Below are the mean nearest-neighbour distance and density of 14 crystals of four elements. All values were calculated with PBEsol, using VASP.

```
crystal,mean nearest-neighbour distance (Å),density (g/cm³)
Ta2WCN2 (Amm2),2.207,15.36
YTi2AlN4 (P-42m),1.989,4.34
MgZnSbI (P3m1),2.678,4.13
GaIn5BiP5 (Pmm2),2.544,5.31
Al2In3BN6 (P31m),1.817,5.71
Hf2TiVN4 (Cmmm),2.171,10.30
Cd2Ge2As3P (C2),2.434,5.35
CoPd2RuSi8 (P4mm),2.388,5.65
AlIn2B2P5 (Cm),2.124,4.02
SrHfZn6Ge3 (P-6),2.605,7.57
Mg2Cd4Te3S3 (P3m1),2.592,4.72
Ba3SrCa2O6 (P-62m),2.517,5.46
ZrHfNbN3 (I4mm),2.201,9.97
Ni3Cu2PdSn2 (Pn-3m),2.598,9.95
```

The density ranges from 4.02 g/cm³ for AlIn2B2P5 to 15.36 g/cm³ for Ta2WCN2. For these crystals, the mean nearest-neighbour distance gives no clear indication of the density. The mean nearest-neighbour distance is almost equal for Ta2WCN2 and ZrHfNbN3, at 2.207 Å and 2.201 Å. Their density differs clearly: 15.36 g/cm³ against 9.97 g/cm³.